Computed band gap and effective hole mass of crystals that contain silicon

For 9 crystals that contain silicon, the table gives the band gap and effective hole mass. The values come from calculations with revTPSS, carried out in VASP. A separate relaxation with PBEsol supplied the crystal structures.

| crystal | structure | band gap (eV) | hole mass (mₑ) |
|---|---|---|---|
| Si7SnC8 | R3m | 0.407 | 0.595 |
| Li2TiSiO5 | P4/nmm | 3.522 | 1.501 |
| SiPbC2 | P3m1 | 0.316 | 0.182 |
| Li4ZrTiSi2O10 | P4mm | 3.432 | 1.517 |
| SiC | wurtzite | 2.112 | 0.712 |
| Si2GeSnO8 | P3m1 | 2.859 | 2.175 |
| Si7Ge | R3m | 0.483 | 0.211 |
| LaAlSi2O7 | C2 | 4.771 | 1.619 |
| Si5SnC6 | R3 | 2.204 | 0.631 |

Of all crystals in the table, LaAlSi2O7 has the largest band gap, at 4.771 eV. The smallest band gap belongs to SiPbC2, at 0.316 eV. On the whole, the crystals with the larger band gap are also those with the larger effective hole mass. Compare Li2TiSiO5 with Si2GeSnO8. The band gap is 3.522 eV for Li2TiSiO5 and 2.859 eV for Si2GeSnO8. The effective hole mass, however, is 1.501 mₑ for Li2TiSiO5 and 2.175 mₑ for Si2GeSnO8, so it is smaller for Li2TiSiO5. For the 4 crystals that contain oxygen, the mean band gap is 3.646 eV. It is 1.104 eV for all other crystals.